The table lists the density of states near the Fermi level and maximum shift of a host atom of 6 point defects in crystals that contain iridium. All values were calculated with r2SCAN+rVV10 in the unnamed plane-wave code.

```
crystal        crystal structure                                             defect  DOS within 0.4 eV of the Fermi level (states/eV per atom)  max. shift of a host atom (Å)
Cu6RhIr                    P-6m2  Ir-on-Cu antisite (site 1 of 2), cell of 24 atoms                                                       0.81                           0.05
LaIr3B2                   P6/mmm                        B vacancy, cell of 35 atoms                                                       0.36                           0.14
Al4CoIr2                    R-3m                  Al interstitial, cell of 29 atoms                                                       0.42                           0.19
Ti2Al2NiCu2Ir              P-4m2  Ni-on-Cu antisite (site 2 of 2), cell of 32 atoms                                                       0.55                           0.04
VIr3                  Cu3Au type                   O interstitial, cell of 33 atoms                                                       0.59                           0.19
YIr2Si2                   I4/mmm                Si-on-Ir antisite, cell of 25 atoms                                                       0.32                           0.05
```

The maximum shift of a host atom and the density of states near the Fermi level are not related in any clear way here.